## Calculated minimum optical phonon frequency, mean nearest-neighbour distance, maximum zone-centre phonon frequency without LO shift and minimum direct gap for crystals of space group P3m1 that contain arsenic

I calculated the minimum optical phonon frequency, mean nearest-neighbour distance, maximum zone-centre phonon frequency without LO shift and minimum direct gap of 6 crystals of space group P3m1 that contain arsenic with PBEsol in VASP, and the results are in the table below.

| crystal | min. optical phonon at Γ (cm⁻¹) | mean nearest-neighbour distance (Å) | max. phonon at Γ, no LO shift (cm⁻¹) | minimum direct gap (eV) |
|---|---|---|---|---|
| In4AsP3 | 40 | 2.5586 | 325 | 0.272 |
| LuMgCuAs2 | 82 | 2.5700 | 319 | 1.141 |
| Al4Sb3As | 40 | 2.5892 | 351 | 0.247 |
| AlIn3As3P | 37 | 2.5285 | 410 | 0.225 |
| AlIn2As3 | 40 | 2.5421 | 349 | 0.174 |
| Al3GaAs2P2 | 55 | 2.3965 | 430 | 1.302 |

Al4Sb3As has the largest mean nearest-neighbour distance in the table, 2.5892 Å, and Al3GaAs2P2 the smallest, 2.3965 Å. There is a general tendency for the mean nearest-neighbour distance to fall as the maximum zone-centre phonon frequency without LO shift rises, though not in every case. Compare Al4Sb3As and In4AsP3: the maximum zone-centre phonon frequency without LO shift is higher for Al4Sb3As (351 cm⁻¹, against 325 cm⁻¹), but the mean nearest-neighbour distance is larger (2.5892 Å, against 2.5586 Å). Whether every one of these crystals can be made is not something these calculations can tell us, and a few exist only on paper.